A table of mean nearest-neighbour distances for crystals of space group P3m1

The 13 crystals of space group P3m1 in the table were treated with rSCAN in VASP, and their mean nearest-neighbour distances are given as calculated. The mean atomic mass is not a calculated result but follows directly from the chemical formula.

```
crystal    mean atomic mass (u)  mean nearest-neighbour distance (Å)
In2NiSn                   101.8                                 2.75
ReWMoSe9                   98.1                                 2.29
AlGaInSb3                  96.1                                 2.70
CrW7N8                     90.7                                 2.13
TaNbCN                     75.0                                 2.22
ZnCdSeS                    72.2                                 2.42
TaSi2B                     62.0                                 2.28
GeSnCO                     54.8                                 2.10
ZnSnN2                     53.0                                 2.04
Ga3InN4                    47.5                                 1.96
ZnGeN2                     41.5                                 1.87
MoSi3C4                    28.5                                 1.90
ScAlN2                     25.0                                 1.94
```

The smallest mean nearest-neighbour distance, 1.87 Å, belongs to ZnGeN2, and the largest, 2.75 Å, to In2NiSn. Crystals with a larger mean nearest-neighbour distance tend to have a higher mean atomic mass as well. One departure from this trend concerns ZnCdSeS and CrW7N8. Although the mean nearest-neighbour distance of ZnCdSeS is larger (2.42 Å versus 2.13 Å), its mean atomic mass is lower (72.2 u versus 90.7 u).